## Point defects in crystals that contain oxygen compared by defect formation energy, maximum gap near the Fermi level and maximum atomic spin moment

The defect formation energy, maximum gap near the Fermi level and maximum atomic spin moment of 13 point defects in crystals that contain oxygen were calculated with the unnamed plane-wave code at the r2SCAN+D3(BJ) level and are collected in the table.

| crystal | crystal structure | defect | defect formation energy (eV) | max. gap near the Fermi level (eV) | max. spin moment of an atom (μB) |
|---|---|---|---|---|---|
| AgCNO | Cmcm | N vacancy, cell of 31 atoms | -0.797 | 1.72 | 0.1 |
| K3NbO8 | I-42m | K vacancy (12-fold site), cell of 23 atoms | 4.762 | 3.04 | 0.1 |
| Y2O3 | Ia-3 | Y vacancy (site 1 of 2), cell of 39 atoms | 5.407 | 4.14 | 0.7 |
| LiHO | P4/nmm | Li vacancy, cell of 47 atoms | 5.521 | 5.02 | 0.1 |
| BaY2O4 | spinel | Ba vacancy, cell of 27 atoms | 9.416 | 3.53 | 0.5 |
| Ba2LaTaO6 | R-3 | Ba vacancy, cell of 29 atoms | 9.549 | 4.09 | 0.3 |
| ZnCdC2O6 | R-3 | C vacancy, cell of 39 atoms | 10.051 | 1.85 | 1.1 |
| RbBe2BO3F2 | R32 | B vacancy, cell of 35 atoms | 12.219 | 4.87 | 0.7 |
| GeO2 | P4_2/mnm | Ge vacancy, cell of 47 atoms | 13.001 | 2.28 | 0.5 |
| LiTaO3 | R3c | Li-on-Ta antisite, cell of 40 atoms | 13.523 | 2.43 | 0.9 |
| SrSc2O4 | Cmcm | Sc vacancy, cell of 41 atoms | 13.706 | 2.49 | 0.8 |
| Si3SnO8 | C2/m | Si vacancy (site 2 of 2), cell of 47 atoms | 14.939 | 3.81 | 0.6 |
| Th2SiGeO8 | I-4m2 | Si vacancy, cell of 47 atoms | 16.400 | 3.80 | 0.9 |

Crystals with a larger maximum atomic spin moment tend to have a higher defect formation energy as well. Compare the C vacancy in ZnCdC2O6 and the Si vacancy in Si3SnO8: 1.1 μB against 0.6 μB for the maximum atomic spin moment, but 10.051 eV against 14.939 eV for the defect formation energy, so the defect formation energy of the C vacancy in ZnCdC2O6 is lower despite its larger maximum atomic spin moment. Of these crystals, the Si vacancy in Th2SiGeO8 has the highest defect formation energy, at 16.400 eV, whilst the N vacancy in AgCNO has the lowest defect formation energy, at -0.797 eV. The defects are neutral, and their energies are for atoms exchanged with the pure elements.